## Minimum direct gap and formation energy of crystals that contain vanadium from calculation

The table below collects the calculated minimum direct gap and formation energy of 15 crystals that contain vanadium, obtained with PBE in SIESTA. The mean atomic mass in the table is not a result of the calculations but follows from the formula.

| crystal | structure | mean atomic mass (u) | minimum direct gap (eV) | formation energy (eV/atom) |
|---|---|---|---|---|
| NaMgVO4 | Cmcm | 23.18 | 3.58 | -2.593 |
| NaVZnO4 | Cmcm | 29.04 | 3.30 | -2.201 |
| LuYV2O8 | I-4m2 | 41.15 | 2.84 | -3.064 |
| V2Cd2O7 | C2/m | 39.88 | 2.66 | -2.037 |
| Li2TaVO6 | R3 | 34.18 | 2.54 | -2.563 |
| NbVO5 | Pmn2_1 | 31.98 | 2.02 | -2.503 |
| TaNbV2O10 | Pm | 38.27 | 1.76 | -2.624 |
| Ba2LaVO6 | I4/m | 56.05 | 1.60 | -2.956 |
| Ta3VO10 | Pmm2 | 53.84 | 1.52 | -2.658 |
| MgV2SnO8 | Amm2 | 31.07 | 0.85 | -1.989 |
| TiVO3 | R3c | 29.36 | 0.58 | -2.701 |
| VIrO3 | R3c | 58.23 | 0.45 | -1.358 |
| V2MnCoBi2 | R3m | 105.62 | 0.28 | 0.329 |
| TaVO5 | I4mm | 44.56 | 0.18 | -2.429 |
| V2MnCoAs2 | R3m | 60.93 | 0.17 | -0.350 |

Of the crystals listed, NaMgVO4 has the largest minimum direct gap, 3.58 eV, and V2MnCoAs2 the smallest, 0.17 eV. Broadly, the mean atomic mass and the minimum direct gap move in opposite directions, with some exceptions.

For LuYV2O8, the mean atomic mass of 41.15 u exceeds the 29.36 u of TiVO3, yet its minimum direct gap is larger, 2.84 eV against 0.58 eV, contrary to the trend. A further exception is found for V2Cd2O7 and MgV2SnO8. V2Cd2O7 has the higher mean atomic mass (39.88 u against 31.07 u), yet its minimum direct gap of 2.66 eV is larger than the 0.85 eV of MgV2SnO8.

As with any calculations of this type, they do not establish that all of these crystals can be made, and some exist only on paper.